Calculated change in volume per atom and distance to the site's neighbours of point defects in crystals that contain gold

We calculated the change in volume per atom and distance to the site's neighbours of 12 point defects in crystals that contain gold with EAM, using LAMMPS, and the results are collected in the following table.

| crystal | crystal structure | defect | change in volume (%) | mean distance to neighbours (Å) |
|---|---|---|---|---|
| AuPt7 | Fm-3m | Pb-doped, cell of 32 atoms | 2.95 | 2.95 |
| Au | Cmcm | 12.5% Ag, +0.8% biaxial strain in the (11-20) plane | -0.18 | 2.92 |
| AgAu2Pd | P2/m | 6.25% Mg | 0.68 | 2.90 |
| TiAu4 | I4/m | Mo-doped, cell of 30 atoms | -0.26 | 2.89 |
| Au2Pb | cubic Laves | Ag-doped, cell of 24 atoms | 0.07 | 2.88 |
| CuAu4 | R-3m | Pt-doped, cell of 35 atoms | -0.37 | 2.84 |
| AgAu7 | Fm-3m | Cu-doped, cell of 32 atoms | -0.87 | 2.84 |
| AuPd | R-3m | 6.25% Ag, +0.8% biaxial strain in the (0001) plane | -0.06 | 2.83 |
| AuPt3 | Cmmm | 4.17% Ag | 0.07 | 2.83 |
| CuAu7 | Fm-3m | 3.57% Ni | -1.10 | 2.80 |
| Cu3Au | Cu3Au type | Pt-doped, cell of 32 atoms | -1.37 | 2.62 |
| Ni7Au | Fm-3m | Co-doped, cell of 32 atoms | -1.55 | 2.49 |

There is a tendency for the distance to the site's neighbours to increase along with the change in volume per atom: crystals with a larger change in volume per atom mostly have a larger distance to the site's neighbours. An exception is AuPt3 with 4.17% Ag: its change in volume per atom (0.07 %) is larger than that of Mo-doped TiAu4 (-0.26 %), yet its distance to the site's neighbours (2.83 Å) is smaller than that of Mo-doped TiAu4 (2.89 Å).